Volume per atom and formation energy of crystals of space group Cmmm

Calculations with SCAN in VASP 6.6.1 give the volume per atom and formation energy of the 17 crystals of space group Cmmm listed in the table below. The mean atomic mass needs no calculation of this kind, since the formula determines it.

```
crystal,volume per atom (Å³),mean atomic mass (u),formation energy (eV/atom)
TiSiO4,9.1,23.32,-3.11
HfSi2SnO8,9.9,40.11,-2.77
TiGeO4,9.9,30.75,-2.64
SiGeO4,8.5,27.45,-2.39
SiPbO4,10.7,49.88,-1.72
RuWO4,10.8,58.15,-1.69
Sc3InN4,11.7,38.21,-1.62
ZrHfSe4,26.1,97.60,-1.36
TiCO4,8.1,20.65,-1.14
Cs2PbPBr,43.1,116.78,-0.73
Rb2PbPBr,38.5,97.80,-0.71
K2PbPBr,35.2,79.25,-0.71
AlWSe4,22.2,87.78,-0.30
WMo,15.6,139.90,-0.01
BaMgC4,19.5,34.95,0.21
NbAg,17.4,100.39,0.25
AgW,16.1,145.86,0.72
```

- A higher mean atomic mass mostly goes together with a larger volume per atom in this table, although some crystals depart from this.
- One departure from the rule is found in WMo, whose mean atomic mass of 139.90 u is higher than the 79.25 u of K2PbPBr, while its volume per atom of 15.6 Å³ is smaller than the 35.2 Å³ of K2PbPBr.
- RuWO4 and BaMgC4 also do not follow the tendency. With 58.15 u, the mean atomic mass of RuWO4 is higher than the 34.95 u of BaMgC4, while the volume per atom of RuWO4, 10.8 Å³, is smaller than that of BaMgC4, 19.5 Å³.
- If we separate the 3 crystals that contain phosphorus from the rest, the mean volume per atom is 38.9 Å³ in the first group and 14.0 Å³ in the second.